Below are 12 point defects in crystals that contain aluminium, each with its maximum shift of a host atom and defect formation energy as calculated with PBEsol in VASP.

| crystal | crystal structure | defect | max. shift of a host atom (Å) | defect formation energy (eV) |
|---|---|---|---|---|
| Ti3Al5 | Pmmm | Ti-on-Al antisite (site 1 of 4), cell of 32 atoms | 0.04 | 0.1 |
| Be2AlGaIr4 | R-3m | Be-on-Ga antisite, cell of 32 atoms | 0.06 | 0.1 |
| Al3Cu2 | Immm | Cu vacancy, cell of 34 atoms | 0.10 | 0.5 |
| Al4CuRu | P4/mmm | C interstitial, cell of 25 atoms | 0.19 | 1.0 |
| ScAlN2 | R-3m | Al-on-Sc antisite, cell of 28 atoms | 0.08 | 1.5 |
| Ti4Nb3Al9 | P4/mmm | Nb vacancy (site 1 of 2), cell of 31 atoms | 0.05 | 1.6 |
| Sc2AlInO6 | R3 | H interstitial, cell of 41 atoms | 0.30 | 2.1 |
| GaAlP2 | P3m1 | Ga interstitial, cell of 37 atoms | 0.13 | 2.6 |
| ZrHfAl2Ni2 | P-62m | Zr vacancy, cell of 35 atoms | 0.24 | 3.6 |
| Al7As6P | R3m | As vacancy (site 4 of 6), cell of 41 atoms | 0.36 | 3.9 |
| AlGa5N6 | Cm | Ga vacancy (site 4 of 5), cell of 35 atoms | 0.20 | 7.6 |
| AlInO3 | C2/m | In vacancy, cell of 29 atoms | 0.43 | 9.3 |

Crystals with a higher defect formation energy mostly have a larger maximum shift of a host atom too. The Cu vacancy in Al3Cu2 and the Nb vacancy in Ti4Nb3Al9 are one counterexample. The defect formation energy of the Nb vacancy in Ti4Nb3Al9 (1.6 eV) is higher than that of the Cu vacancy in Al3Cu2 (0.5 eV), but the maximum shift of a host atom of the Nb vacancy in Ti4Nb3Al9 (0.05 Å) is smaller than that of the Cu vacancy in Al3Cu2 (0.10 Å). The same thing happens with the Ga vacancy in AlGa5N6 and the H interstitial in Sc2AlInO6. The defect formation energy of the Ga vacancy in AlGa5N6 is higher (7.6 eV against 2.1 eV), but its maximum shift of a host atom, 0.20 Å, is smaller than that of the H interstitial in Sc2AlInO6, which is 0.30 Å. The maximum shift of a host atom ranges from 0.04 Å for the Ti-on-Al antisite in Ti3Al5 up to 0.43 Å for the In vacancy in AlInO3. Neutral defects only, with atoms exchanged with the pure elements.